The values in this table come from PBEsol calculations in the unnamed plane-wave code and cover the electron affinity, mean nearest-neighbour distance, ionisation energy and minimum direct gap of 11 films with (10-11) faces.

| crystal | crystal structure | film | electron affinity (eV) | mean nearest-neighbour distance (Å) | ionisation energy (eV) | minimum direct gap (eV) |
|---|---|---|---|---|---|---|
| MgZn2N2(10-11) | P-3m1 | 7.7 Å | 3.65 | 2.0659 | 4.07 | 0.4 |
| TeS2(10-11) | – | 10 Å, S at the surface | 5.08 | 2.2197 | 5.40 | 0.6 |
| Sc2O3(10-11) | P-3m1 | 10.3 Å | 1.83 | 1.9731 | 2.67 | 0.8 |
| CaMg2Sb2(10-11) | P-3m1 | 10.6 Å | 3.99 | 2.8501 | 4.91 | 1.1 |
| SrMg2As2(10-11) | P-3m1 | 13.5 Å | 2.49 | 2.7378 | 3.87 | 1.5 |
| ZnGeO3(10-11) | R-3 | 4.1 Å | 4.37 | 1.8877 | 6.61 | 2.4 |
| MgGeO3(10-11) | R-3 | 16.4 Å | 3.41 | 1.8785 | 5.93 | 2.5 |
| Hf2CN4(10-11) | P-3m1 | 5.7 Å | 2.89 | 1.7031 | 5.63 | 2.8 |
| CdTiO3(10-11) | R-3 | 17.3 Å | 3.45 | 1.9238 | 6.26 | 2.9 |
| ZrGe2O6(10-11) | P-31m | 12.4 Å | 3.92 | 1.8752 | 7.12 | 3.3 |
| TiO2(10-11) | P6_222 | 7.8 Å | 4.45 | 1.8041 | 7.91 | 3.6 |

The mean nearest-neighbour distance ranges from 1.7031 Å for Hf2CN4(10-11) to 2.8501 Å for CaMg2Sb2(10-11). In general, the mean nearest-neighbour distance falls as the minimum direct gap rises, although not in every case. Counter to this tendency, the mean nearest-neighbour distance of CaMg2Sb2(10-11) (2.8501 Å) is larger than that of MgZn2N2(10-11) (2.0659 Å), even though the minimum direct gap of CaMg2Sb2(10-11) is larger (1.1 eV vs 0.4 eV). Another exception involves SrMg2As2(10-11) and Sc2O3(10-11). The minimum direct gap of SrMg2As2(10-11) is larger than that of Sc2O3(10-11), at 1.5 eV versus 0.8 eV, but its mean nearest-neighbour distance of 2.7378 Å is larger than the 1.9731 Å of Sc2O3(10-11).